Crystals of space group P4/mmm, with calculated formation energy, bulk modulus, elastic constant C33 and longitudinal speed of sound

Below are 12 crystals of space group P4/mmm. For each, the table gives formation energy, bulk modulus, elastic constant C33 and longitudinal speed of sound as calculated with PBE in the unnamed plane-wave code.

```
crystal     formation energy (eV/atom)  bulk modulus (GPa)  C33 (GPa)  longitudinal speed of sound (km/s)
NaLaZr2O6                        -3.14                 157      314.1                                7.05
LaHf2CuO6                        -2.78                 167      315.7                                5.50
Sr2GaSbO6                        -2.13                 139      215.1                                6.56
K2RuMoO6                         -1.64                 171      338.5                                7.85
BaSnSO2                          -1.59                  87      149.8                                5.32
K2IrMoO6                         -1.51                 172      381.3                                6.98
BaSnTeO2                         -1.09                  60      111.6                                4.09
CuSnPF                           -0.66                  66      285.0                                4.55
Y2Al8Co                          -0.46                  86      181.8                                6.81
CoSnPF                           -0.38                  60      254.6                                4.30
La2TlCdAg4                       -0.27                  59       72.0                                2.90
InNi2Ag                           0.02                 129      156.9                                4.56
```

Bulk modulus and formation energy tend to move in opposite directions. Where the bulk modulus is higher, the formation energy is mostly lower. InNi2Ag goes against this: its bulk modulus is higher than that of BaSnTeO2 (129 GPa against 60 GPa), yet its formation energy is higher (0.02 eV/atom against -1.09 eV/atom). For formation energy, the top value is 0.02 eV/atom, for InNi2Ag. The bottom value is -3.14 eV/atom, for NaLaZr2O6.